For 7 crystals that contain silver, we calculate the band gaps with sX-LDA, running the calculations in VASP 6.6.1, and collect the results in the table below. The atomic positions and cell shapes are relaxed beforehand with HSE06. The formula alone fixes the mean atomic mass, so this column is not a computed result.

| crystal | structure | mean atomic mass (u) | band gap (eV) |
|---|---|---|---|
| AlAgS2 | I-42d | 50 | 2.9 |
| Al3GaAg4S8 | C2 | 52 | 2.7 |
| AlGaAg2S4 | I-4 | 55 | 2.5 |
| AlGa3Ag4S8 | C2 | 58 | 2.3 |
| ScInAg2S4 | P222_1 | 63 | 2.2 |
| AgGaS2 | I-42d | 60 | 2.1 |
| CuAgHgGeS4 | I-4 | 72 | 1.1 |

The table shows an opposing tendency: a larger band gap usually goes with a lower mean atomic mass. With a band gap of 2.2 eV, ScInAg2S4 outranks AgGaS2 at 2.1 eV. Its mean atomic mass, however, comes out higher: 63 u for ScInAg2S4 against 60 u for AgGaS2. Such calculations cannot tell whether all of these crystals can be made. A few of them exist only on paper.